## Calculated Grüneisen parameter, shear modulus and entropy at 298 K of crystals that contain barium

This table covers 8 crystals that contain barium. Their Grüneisen parameter, shear modulus and entropy at 298 K were obtained from calculations with r2SCAN in VASP 6.6.1.

| crystal | structure | Grüneisen parameter at 300 K | shear modulus (GPa) | entropy at 298 K (J/(K·mol of atoms)) |
|---|---|---|---|---|
| Ba5Se4S | Immm | 1.40 | 23 | 44.7 |
| BaSi2 | P4_332 | 1.31 | 39 | 32.0 |
| Ba2ZrTiO6 | Fm-3m | 1.90 | 108 | 22.8 |
| Ba2HfTiO6 | Fm-3m | 1.81 | 112 | 22.8 |
| Ba2TiNbO6 | Fm-3m | 1.76 | 107 | 21.1 |
| BaSrNbAlO6 | F-43m | 1.67 | 113 | 19.6 |
| Ba2NbAlO6 | Fm-3m | 1.77 | 106 | 19.5 |
| BaH2 | Pnma | 1.00 | 18 | 19.1 |

- The shear modulus ranges from 18 GPa for BaH2 to 113 GPa for BaSrNbAlO6.
- A larger Grüneisen parameter tends to go with a higher shear modulus, although not in every case.
- One departure from the trend concerns Ba2ZrTiO6 and BaSrNbAlO6. The Grüneisen parameter is 1.90 for Ba2ZrTiO6 and 1.67 for BaSrNbAlO6, while the shear modulus is 108 GPa and 113 GPa respectively, so the shear modulus of Ba2ZrTiO6 is lower.
- Averaged over the 5 crystals that contain oxygen, the shear modulus is 109 GPa, compared with 27 GPa for the remaining entries.